**Mean nearest-neighbour distance, density, band gap and formation energy of crystals of space group P3m1 that contain sulfur**

Here are 17 crystals of space group P3m1 that contain sulfur with their mean nearest-neighbour distance, density, band gap and formation energy. The values come from PBEsol calculations run in VASP.

```
crystal      mean nearest-neighbour distance (Å)  density (g/cm³)  band gap (eV)  formation energy (eV/atom)
Li4S3O                                     2.192            2.083           0.46                     -1.0567
Li4SeS3                                    2.402            2.546           0.64                     -0.9433
Mg8Se3S5                                   2.466            2.577           2.59                     -1.3327
Li4Se3S                                    2.515            3.419           0.20                     -0.9014
Mg2Cd2TeS3                                 2.524            3.992           0.33                     -0.8915
Be7HgTe2S6                                 2.153            4.263           0.68                     -0.6741
NaCu4SeS3                                  2.322            4.921           0.00                     -0.3904
Cd5PbS6                                    2.549            5.073           1.13                     -0.5527
Cd2SO                                      2.281            5.588           0.00                     -0.7366
Mn3HgTe3S                                  2.589            5.644           0.00                     -0.0172
BePbSeS                                    2.322            5.712           0.38                     -0.4860
Zn3Pb3Se5S                                 2.593            6.139           0.23                     -0.4622
Zn2Hg4Te3S3                                2.568            7.066           0.00                     -0.2289
Hg4Pb2Te3S3                                2.728            7.079           0.00                     -0.1691
CdPb2SeS2                                  2.854            7.573           0.53                     -0.5240
Hg4SeS3                                    2.564            7.695           0.00                     -0.1744
Hg2TeS                                     2.618            7.771           0.00                     -0.1129
```

Density and formation energy tend to move together here. The crystals with a higher density mostly show a higher formation energy. CdPb2SeS2 and Mn3HgTe3S go against this. CdPb2SeS2 has the higher density of the two (7.573 g/cm³ against 5.644 g/cm³), yet its formation energy is lower: -0.5240 eV/atom against -0.0172 eV/atom. The 3 crystals that contain lithium have a mean density of 2.683 g/cm³, the others one of 5.792 g/cm³.